Listed here are 15 crystals of two elements with their degree of spin polarisation near the Fermi level and density of states near the Fermi level, calculated with PBE in SIESTA. The mean atomic mass follows directly from the formula and was not calculated.

| crystal | structure | degree of spin polarisation (%) | DOS within 0.2 eV of the Fermi level (states/eV per atom) | mean atomic mass (u) |
|---|---|---|---|---|
| Co2Ir | CdI2 type | 27 | 1.296 | 103.4 |
| MnFe2 | Fmmm | 52 | 1.093 | 55.5 |
| MnZn | CsCl type | 0 | 0.555 | 60.2 |
| Co3Cu5 | P-6m2 | 73 | 1.155 | 61.8 |
| Ni3Pt | Fm-3m | 61 | 1.691 | 92.8 |
| FeNi | C2/m | 66 | 0.938 | 57.3 |
| Fe3N | P6_322 | 50 | 0.729 | 45.4 |
| Ni2Cu5 | R-3m | 16 | 0.586 | 62.2 |
| Fe3Co | Cu3Au type | 75 | 1.218 | 56.6 |
| Ni7Au | P4/mmm | 81 | 1.754 | 76.0 |
| Ag3Mo | Fm-3m | 59 | 1.301 | 104.9 |
| Fe2Co3 | I4/mmm | 58 | 0.679 | 57.7 |
| Al7Co | P-6m2 | 12 | 0.441 | 31.0 |
| CrIr3 | Cu3Au type | 42 | 0.725 | 157.2 |
| MnO | rock salt | 45 | 0.363 | 35.5 |

The degree of spin polarisation near the Fermi level and the density of states near the Fermi level tend to rise together. Fe2Co3 and Co2Ir go against this tendency. The degree of spin polarisation near the Fermi level of Fe2Co3 is higher (58 % against 27 %), yet its density of states near the Fermi level is lower (0.679 states/eV per atom against 1.296 states/eV per atom). The degree of spin polarisation near the Fermi level ranges from 0 % for MnZn to 81 % for Ni7Au. Although Ag3Mo and Fe2Co3 have similar degrees of spin polarisation near the Fermi level, 59 % and 58 %, their densities of states near the Fermi level of 1.301 states/eV per atom and 0.679 states/eV per atom are clearly different.